Calculated Young's modulus and mean nearest-neighbour distance for crystals of space group Immm

Here are 11 crystals of space group Immm, each with its Young's modulus and mean nearest-neighbour distance as calculated by PET-OMat-S. The calculations were run in UPET.

\begin{tabular}{lrr}
\hline
crystal & Young's modulus (GPa) & mean nearest-neighbour distance (Å) \\
\hline
Sc2AlN3 & 356.31 & 2.140 \\
Y2ScN3 & 296.38 & 2.355 \\
Co2Ir & 273.47 & 2.544 \\
Ga4InN5 & 267.88 & 2.125 \\
Pd3Ir2 & 232.57 & 2.707 \\
FeCo4 & 200.17 & 2.477 \\
TiNbSi2 & 179.71 & 2.591 \\
Mn2Pt & 165.18 & 2.688 \\
In5Fe6Pb & 92.13 & 2.677 \\
CoNi2Sn6 & 78.47 & 2.690 \\
Ca2Hf2SnCl5 & 50.95 & 2.722 \\
\hline
\end{tabular}

No crystal here exceeds Sc2AlN3 in Young's modulus, which reaches 356.31 GPa, and none falls below Ca2Hf2SnCl5, at 50.95 GPa. As a rule of thumb, the Young's modulus runs against the mean nearest-neighbour distance here. A crystal whose mean nearest-neighbour distance is larger mostly has a Young's modulus that is lower.

Compare Pd3Ir2 and In5Fe6Pb: the mean nearest-neighbour distance is larger for Pd3Ir2 (2.707 Å, against 2.677 Å), while the Young's modulus is higher (232.57 GPa, against 92.13 GPa). Another case of this kind involves Y2ScN3 and Ga4InN5. With a larger mean nearest-neighbour distance of 2.355 Å against 2.125 Å for Ga4InN5, Y2ScN3 might be expected to follow the tendency, yet its Young's modulus of 296.38 GPa is higher than the 267.88 GPa found for Ga4InN5.